The table summarizes LAK results from VASP 6.6.1 for the volume per atom, density and formation energy of 9 crystals that contain oxygen.

| crystal | structure | volume per atom (Å³) | density (g/cm³) | formation energy (eV/atom) |
|---|---|---|---|---|
| Lu3MgO | Pm-3m | 21.122 | 8.89 | −1.2036 |
| Ba2ZrO4 | I4/mmm | 17.381 | 5.87 | −3.4430 |
| BiVO4 | I4_1/amd | 14.714 | 6.09 | −2.2146 |
| Li2HClO | Pnma | 14.534 | 1.52 | −1.8723 |
| KScHf2O6 | Pmm2 | 14.235 | 6.26 | −3.4708 |
| PbTiO3 | P4mm | 13.775 | 7.31 | −2.6853 |
| SrCaTi2O6 | Fm-3m | 11.980 | 4.43 | −3.4814 |
| HfO2 | Pca2_1 | 11.257 | 10.35 | −3.9276 |
| HfO2 | P4_2/nmc | 11.241 | 10.36 | −3.9044 |

- The volume per atom spans from 11.241 Å³ for HfO2 (P4_2/nmc) up to 21.122 Å³ for Lu3MgO.
- Broadly, crystals with a higher formation energy also tend to have a larger volume per atom.
- Still, there are departures from the trend, such as Li2HClO and Ba2ZrO4. Here Li2HClO has the higher formation energy, at −1.8723 eV/atom against −3.4430 eV/atom, while its volume per atom is smaller, at 14.534 Å³ against 17.381 Å³.
- A close match in formation energy does not guarantee a similar volume per atom. For Ba2ZrO4 and SrCaTi2O6, the formation energy is −3.4430 eV/atom and −3.4814 eV/atom, while the volume per atom is 17.381 Å³ and 11.980 Å³.
- The 3 crystals that contain hafnium have a mean volume per atom of 12.244 Å³, compared with 15.584 Å³ for the rest.